### Distance to the site's neighbours and change in volume per atom of point defects in crystals that contain magnesium: calculated values

This table collects distance to the site's neighbours and change in volume per atom for 14 point defects in crystals that contain magnesium, all obtained from SevenNet-0 calculations in SevenNet 0.13.0.

| crystal | crystal structure | defect | mean distance to neighbours (Å) | change in volume (%) |
|---|---|---|---|---|
| Mg4CdTe4Se | R-3m | Sb-doped, cell of 30 atoms | 2.96 | 0.0 |
| MgGe2O5 | Pc | P-doped, cell of 32 atoms | 2.31 | 2.0 |
| Li2Mg3As2S | P4/mmm | Sb-doped, cell of 32 atoms | 2.91 | 2.2 |
| Mg2Al3GaO8 | C2/m | Na-doped, cell of 28 atoms | 2.18 | 1.7 |
| MgPbSeS | R3m | 25% Cl | 2.99 | -0.4 |
| Mg3Nb6O11 | P-3m1 | As-doped, cell of 40 atoms | 2.50 | 2.3 |
| MgZnSe2 | R3m | Al-doped, cell of 28 atoms | 2.45 | 0.0 |
| MgCdTe2 | P-4m2 | Sb-doped, cell of 32 atoms | 2.78 | 0.2 |
| MgPt5P | P4/mmm | Pb-doped, cell of 28 atoms | 2.91 | 2.2 |
| BaMg2Zn2Si3 | P-4m2 | Cs-doped, cell of 32 atoms | 3.49 | 1.1 |
| LiMg7 | P-6m2 | Cu-doped, +0.5% biaxial strain in the (0001) plane, cell of 24 atoms | 3.07 | -2.5 |
| Mg4ZnO5 | C2/m | 8.33% Li | 2.18 | -0.6 |
| MgZnF4 | P-42_1m | Al-doped, cell of 24 atoms | 1.86 | -2.5 |
| Mg2Ge | antifluorite | Bi-doped, cell of 48 atoms | 2.99 | 1.5 |

The extremes of distance to the site's neighbours are 3.49 Å for Cs-doped BaMg2Zn2Si3 and 1.86 Å for Al-doped MgZnF4. In this table, the distance to the site's neighbours and the change in volume per atom show no clear relation. Sb-doped Mg4CdTe4Se and Pb-doped MgPt5P have nearly the same distance to the site's neighbours (2.96 Å and 2.91 Å) but clearly different changes in volume per atom (0.0 % and 2.2 %).